### Energy above the bulk and band gap for a set of sheets that contain sulfur

Listed below are 11 sheets that contain sulfur. For each, the energy above the bulk and band gap were obtained by calculation with rVV10 in VASP.

```
crystal         form  energy above the bulk (J/m²)  band gap (eV)
MoTeS       3 layers                          0.46          0.454
CrCoS2Br2   2 layers                          0.36          0.000
V2Pd3S8     2 layers                          0.48          1.248
Fe2P2Se3S3  2 layers                          0.38          0.000
TiTeS       3 layers                          0.44          0.000
SnS2        4 layers                          0.38          1.188
NiPS4       2 layers                          0.42          0.000
InS         4 layers                          0.33          0.672
GeSnSeS     2 layers                          0.50          0.834
SiS2        3 layers                          0.40          1.320
AgBP2S6     2 layers                          0.31          1.175
```

For the crystals in the table, the band gap does not follow the energy above the bulk in any evident way.